Exercise: mean nearest-neighbour distance, formation energy and density for crystals of four elements

We look at 14 crystals of four elements. The table gives their mean nearest-neighbour distance, formation energy and density. The values were calculated in Quantum ESPRESSO with PBE. The mean atomic mass is not a calculated result. It follows from the formula.

\begin{tabular}{lrrrrr}
\hline
crystal & structure & mean nearest-neighbour distance (Å) & mean atomic mass (u) & formation energy (eV/atom) & density (g/cm³) \\
\hline
TiTaCuRu & F-43m & 2.7024 & 98.4 & -0.1914 & 10.751 \\
TaAlCoNi & P4mm & 2.5194 & 81.4 & -0.3991 & 10.374 \\
Zr2HfCN2 & Immm & 2.2850 & 66.8 & -1.5365 & 9.019 \\
ZnIn6SnN8 & P3m1 & 2.1086 & 61.6 & 0.1021 & 6.618 \\
Sr2HfTiO6 & Pmm2 & 2.0974 & 49.8 & -3.2369 & 6.145 \\
CaZr2PbO6 & P4/mmm & 2.2418 & 52.6 & -2.7858 & 6.053 \\
Y3ScIn4O12 & R3 & 2.1543 & 48.1 & -2.5207 & 5.870 \\
AlGaIn2Sb4 & P3m1 & 2.7532 & 101.7 & -0.1179 & 5.100 \\
Zn2SiSnO6 & Cm & 1.8860 & 37.4 & -1.6721 & 5.016 \\
TiZnSeC & Pmm2 & 2.1344 & 51.1 & -0.1877 & 4.794 \\
Cs4TaBiF12 & P-3m1 & 2.3007 & 63.9 & -2.9719 & 4.407 \\
KNaNb2O6 & R3 & 2.0336 & 34.4 & -2.5160 & 3.944 \\
K2Zn3P2I2 & Ima2 & 2.6908 & 65.6 & -0.6509 & 3.594 \\
Rb2KScH6 & Fm-3m & 2.3089 & 26.1 & -0.2845 & 2.239 \\
\hline
\end{tabular}

AlGaIn2Sb4 has the largest mean nearest-neighbour distance in the table, 2.7532 Å. The smallest mean nearest-neighbour distance belongs to Zn2SiSnO6, with 1.8860 Å. The mean nearest-neighbour distance and the mean atomic mass mostly rise together. A crystal with a larger mean nearest-neighbour distance usually has a higher mean atomic mass. Not every pair follows the trend. Take Rb2KScH6 and ZnIn6SnN8, with a mean nearest-neighbour distance of 2.3089 Å and 2.1086 Å. The mean atomic mass values are 26.1 u and 61.6 u. So the mean atomic mass of Rb2KScH6 is lower, against the trend.

Keep in mind that volumes from PBE are usually slightly larger than measured ones. The densities are therefore slightly too low.